## Point defects in crystals that contain tellurium, distance to the site's neighbours, density of states near the Fermi level and change in volume per atom

The distance to the site's neighbours, density of states near the Fermi level and change in volume per atom in this table come from rev-vdW-DF2 calculations in VASP 6.6.1 and cover 12 point defects in crystals that contain tellurium.

| crystal | crystal structure | defect | mean distance to neighbours (Å) | DOS within 0.4 eV of the Fermi level (states/eV per atom) | change in volume (%) |
|---|---|---|---|---|---|
| NbMoTe2Se2 | P-6m2 | Fe-doped, cell of 24 atoms | 2.4906 | 0.4 | −1.3 |
| Ti2WMoTe8 | P3m1 | I-doped, cell of 36 atoms | 2.8191 | 0.4 | 0.6 |
| MoTe2 | P2_1/m | 12.5% Bi | 2.8576 | 0.4 | −0.7 |
| TaMoTeSe3 | P3m1 | 16.7% Sb | 2.9683 | 0.4 | 0.8 |
| TaWTe4 | P-6m2 | 25% I | 2.8256 | 0.8 | −0.6 |
| W3MoTe8 | Pm | 12.5% Br | 2.7804 | 0.3 | −0.6 |
| Sc2GeTe4 | R3m | 25% P | 2.4770 | 0.3 | −9.7 |
| NbWTe2Se2 | P3m1 | 25% V | 2.6057 | 0.5 | −1.0 |
| TiMoTe2Se2 | P3m1 | 12.5% I | 2.7566 | 0.6 | −0.4 |
| GaGe2SbTe5 | P3m1 | 5% P | 2.8139 | 0.3 | −1.6 |
| VMoTe4 | P-6m2 | 6.25% Sb | 2.7608 | 0.5 | −1.3 |
| ZrMoTe2Se2 | P3m1 | 12.5% Sb | 2.9044 | 0.5 | −0.2 |

Distance to the site's neighbours ranges from 2.4770 Å for Sc2GeTe4 with 25% P up to 2.9683 Å for TaMoTeSe3 with 16.7% Sb. I see a general tendency for a larger distance to the site's neighbours to go with a larger change in volume per atom. MoTe2 with 12.5% Bi does not fit the trend. Compared with TiMoTe2Se2 with 12.5% I, its distance to the site's neighbours is larger (2.8576 Å against 2.7566 Å), while its change in volume per atom is smaller (−0.7 % against −0.4 %). With almost equal distances to the site's neighbours, 2.4906 Å for Fe-doped NbMoTe2Se2 and 2.4770 Å for Sc2GeTe4 with 25% P, the two still differ clearly in change in volume per atom: −1.3 % against −9.7 %.